### Volume per atom and density of crystals of space group P6/mmm

For 17 crystals of space group P6/mmm, the volume per atom and density were computed at the PBE level with VASP. The table gives the results.

```
crystal   volume per atom (Å³)  density (g/cm³)
B6I                       17.8              2.6
MgSi4N                    26.3              1.6
Be3Te                     20.8              3.1
CuRu4                     21.4              7.2
ZrHfSe3                   29.7              5.7
W3Si2                     19.1             10.6
NaCa2H2                   30.9              1.1
Te3O2                     23.7              5.8
Zr3SiF2                   19.7              4.8
ScSb2P3                   21.7              4.9
Tb4WO                     22.5             10.3
ScSi4O                    15.5              3.1
ScF6                      12.9              2.9
Tl3HBr2                   43.4              4.9
TaSi2Ge3                  27.7              4.5
TiNb2As3                  18.8              6.8
ScPb2                     28.2              9.0
```

At the top of the volume per atom range stands Tl3HBr2 with 43.4 Å³. At the bottom stands ScF6 with 12.9 Å³. The volume per atom and the density show no clear relation in this table. In g/cm³, density is 1.6605 times the mean atomic mass in u divided by the volume per atom in Å³.